The density of states near the Fermi level, mean nearest-neighbour distance and band gap of 12 films that contain indium were calculated with PBE in the unnamed code, and the results are collected in the following table.

| crystal | crystal structure | film | DOS within 0.2 eV of the Fermi level (states/eV per atom) | mean nearest-neighbour distance (Å) | band gap (eV) |
|---|---|---|---|---|---|
| Nb2InN3(10-10) | – | 8 Å, In at the surface | 0.33 | 2.20 | 0.0 |
| Zn2InTe3(001) | – | 9 Å, Zn at the surface | 0.34 | 2.86 | 0.0 |
| In2TeSe(110) | – | 9 Å, In at the surface | 0.43 | 2.92 | 0.0 |
| InPd2Sb(100) | Pmma | 7.9 Å | 0.45 | 2.71 | 0.0 |
| AlIn6(100) | C2/m | 17.5 Å | 0.49 | 3.15 | 0.0 |
| Al6In4Co5Ni5(110) | – | 10 Å, In at the surface | 0.52 | 2.46 | 0.0 |
| InCu2Sb(11-20) | P-6m2 | 8.4 Å | 0.53 | 2.61 | 0.0 |
| In4AuPt(11-20) | R-3m | 4.6 Å | 0.54 | 2.79 | 0.0 |
| In2Ni3Bi2(110) | C2/m | 11.9 Å | 0.58 | 2.61 | 0.0 |
| In2Sb(110) | – | 15 Å, Sb at the surface | 0.58 | 3.33 | 0.0 |
| InAu2Pd6Sb3(100) | – | 8 Å, Au at the surface | 0.61 | 2.72 | 0.0 |
| ZrTiInN(11-20) | P-6m2 | 8.0 Å | 0.61 | 2.31 | 0.0 |

The mean nearest-neighbour distance is largest for In2Sb(110), at 3.33 Å, and smallest for Nb2InN3(10-10), at 2.20 Å. In this set of crystals, knowing the density of states near the Fermi level tells us little about the mean nearest-neighbour distance.